Calculations with PBEsol in VASP 6.6.1 gave the density and mean nearest-neighbour distance shown here. The table contains 13 crystals of space group P4/mbm.

```json
[
  {"crystal": "NaScI2N2", "density (g/cm³)": 3.41, "mean nearest-neighbour distance (Å)": 2.2724},
  {"crystal": "NaNbO3", "density (g/cm³)": 4.59, "mean nearest-neighbour distance (Å)": 2.0822},
  {"crystal": "MoTeO6", "density (g/cm³)": 5.10, "mean nearest-neighbour distance (Å)": 1.8999},
  {"crystal": "Sr2TiSnO6", "density (g/cm³)": 5.81, "mean nearest-neighbour distance (Å)": 2.1033},
  {"crystal": "Sr2NbRuO6", "density (g/cm³)": 6.23, "mean nearest-neighbour distance (Å)": 2.0839},
  {"crystal": "SrSnO3", "density (g/cm³)": 6.35, "mean nearest-neighbour distance (Å)": 2.1639},
  {"crystal": "Sr2HfSnO6", "density (g/cm³)": 7.07, "mean nearest-neighbour distance (Å)": 2.1626},
  {"crystal": "AgSbO3", "density (g/cm³)": 7.69, "mean nearest-neighbour distance (Å)": 2.0891},
  {"crystal": "SrHfO3", "density (g/cm³)": 7.74, "mean nearest-neighbour distance (Å)": 2.1733},
  {"crystal": "Mo3B2", "density (g/cm³)": 9.17, "mean nearest-neighbour distance (Å)": 2.1891},
  {"crystal": "Ca2Au2Pb", "density (g/cm³)": 9.32, "mean nearest-neighbour distance (Å)": 2.9333},
  {"crystal": "Lu2Pd2Si", "density (g/cm³)": 10.36, "mean nearest-neighbour distance (Å)": 2.7083},
  {"crystal": "Lu2CdPd2", "density (g/cm³)": 11.02, "mean nearest-neighbour distance (Å)": 2.8180}
]
```

The mean nearest-neighbour distance and the density tend to rise together. Where the mean nearest-neighbour distance is larger, the density is mostly higher too. NaScI2N2 and AgSbO3 go against this tendency. NaScI2N2 has the larger mean nearest-neighbour distance of the two (2.2724 Å against 2.0891 Å). Yet its density is lower (3.41 g/cm³ against 7.69 g/cm³).